Here 13 crystals that contain chromium are set side by side by their mean nearest-neighbour distance and degree of spin polarisation near the Fermi level. Every value was computed with PBEsol using VASP 6.6.1.

| crystal | mean nearest-neighbour distance (Å) | degree of spin polarisation (%) |
|---|---|---|
| NdCrO3 (cubic perovskite) | 2.0516 | 99 |
| MgCrO3 (cubic perovskite) | 1.9887 | 69 |
| Ca2CrNiO6 (P4/mmm) | 1.9710 | 62 |
| RbKCr2O3 (R-3m) | 2.1786 | 56 |
| HfCrCN (P4/mmm) | 2.1623 | 46 |
| CrSe (NiAs type) | 2.5672 | 44 |
| TiCrCN (R3m) | 2.0473 | 43 |
| CrRh3 (Cu3Au type) | 2.6436 | 40 |
| Nb2Cr2C3 (I4/mmm) | 2.0445 | 25 |
| VCrCN (P4/mmm) | 2.0260 | 25 |
| CrMoO6 (P4/mmm) | 1.8275 | 25 |
| NbCrN2 (P3m1) | 1.9071 | 13 |
| ZnCr2Ni (P4/mmm) | 2.4794 | 13 |

The degree of spin polarisation near the Fermi level and the mean nearest-neighbour distance show no clear connection in this table. Taken as a group, the 5 crystals that contain oxygen reach an average degree of spin polarisation near the Fermi level of 62 %, whereas the rest average 31 %.